### Density and mean nearest-neighbour distance of crystals that contain tungsten

I ran 15 crystals that contain tungsten through the unnamed code at the HISS level. The table gives their density and mean nearest-neighbour distance. The mean atomic mass is not a result of the runs. It comes from the formula.

```
crystal	structure	mean atomic mass (u)	density (g/cm³)	mean nearest-neighbour distance (Å)
Pt3W	I4/mmm	192.3	21.444	2.731
WB	I4_1/amd	97.3	15.913	2.092
Ru3W	P6_3/mmc	121.8	14.800	2.656
Nb2W	I4/mmm	123.2	11.990	2.774
IrWO4	I4_1md	73.3	11.180	1.936
WO2	rutile	71.9	11.103	1.952
WSi2	Fddd	80.0	10.128	2.576
WSi2	I4/mmm	80.0	10.073	2.569
Ti3Ru2W	P4/mmm	88.3	9.971	2.658
Ti3Zn2W	P4/mmm	76.4	8.108	2.717
WO3	P4/ncc	58.0	7.124	1.800
V2WO6	P4_2/mnm	42.4	6.697	1.919
Ti3Al2W	P4/mmm	63.6	6.651	2.731
NiWS4	P2/c	61.8	6.400	2.268
AlWS4	Cmmm	56.5	5.000	2.331
```

If you sort by mean atomic mass, the density mostly rises along with it. A higher mean atomic mass tends to mean a higher density. Compare Ti3Ru2W with IrWO4. Ti3Ru2W has a higher mean atomic mass (88.3 u against 73.3 u). Its density, though, is lower: 9.971 g/cm³ against 11.180 g/cm³. Why is Ti3Ru2W less dense than IrWO4 with heavier atoms? Its atoms take up more room, 14.699 Å³ against 10.893 Å³. Likewise for Nb2W and WB. For Nb2W the mean atomic mass is 123.2 u, for WB it is 97.3 u. So Nb2W has the higher mean atomic mass. But the density of Nb2W (11.990 g/cm³) is lower than that of WB (15.913 g/cm³). Nb2W is less dense than WB even though its atoms are heavier. The reason is that they take up more room: 17.065 Å³ per atom against 10.156 Å³. Pt3W has the highest density, at 21.444 g/cm³. AlWS4 has the lowest, at 5.000 g/cm³.